Crystals that contain chromium compared by net spin moment per atom and band gap on the k-point mesh

For 15 crystals that contain chromium, the net spin moment per atom and band gap on the k-point mesh listed here come from calculations with PBE+U, carried out in VASP. Gaps under 0.1 eV are given as zero.

<table>
<tr><th>crystal</th><th>structure</th><th>net moment per atom (μB)</th><th>gap on the k-point mesh (eV)</th></tr>
<tr><td>Ba3TaCrO7</td><td>I4mm</td><td>0.00</td><td>0.7</td></tr>
<tr><td>RbCr2F7</td><td>P2/m</td><td>0.00</td><td>3.5</td></tr>
<tr><td>CrCd2PO6</td><td>Cmcm</td><td>0.00</td><td>0.9</td></tr>
<tr><td>Rb6Cr2O7</td><td>P2_1/c</td><td>0.00</td><td>2.2</td></tr>
<tr><td>Ca4Cr2O7</td><td>Cmce</td><td>0.00</td><td>1.7</td></tr>
<tr><td>Ca5Cr5O14</td><td>P-3m1</td><td>0.00</td><td>0.0</td></tr>
<tr><td>SrCr2Si2O8</td><td>P-3c1</td><td>0.00</td><td>2.2</td></tr>
<tr><td>Ca4Cr6CoO16</td><td>I-4m2</td><td>0.18</td><td>0.7</td></tr>
<tr><td>Cr3AsF12</td><td>Im-3m</td><td>0.19</td><td>2.1</td></tr>
<tr><td>Ba5CrNi2O10</td><td>I4/mmm</td><td>0.22</td><td>0.0</td></tr>
<tr><td>CaCr2As2O10</td><td>Fddd</td><td>0.27</td><td>0.0</td></tr>
<tr><td>NaCrSi2O6</td><td>C2/c</td><td>0.30</td><td>3.0</td></tr>
<tr><td>Cr3P2O8</td><td>P2_1/c</td><td>0.31</td><td>2.5</td></tr>
<tr><td>KMgCrF6</td><td>Imma</td><td>0.33</td><td>3.5</td></tr>
<tr><td>CsRb2CrO3</td><td>P2_13</td><td>0.43</td><td>1.3</td></tr>
</table>

Comparing the band gap on the k-point mesh with the net spin moment per atom reveals no obvious pattern among these crystals.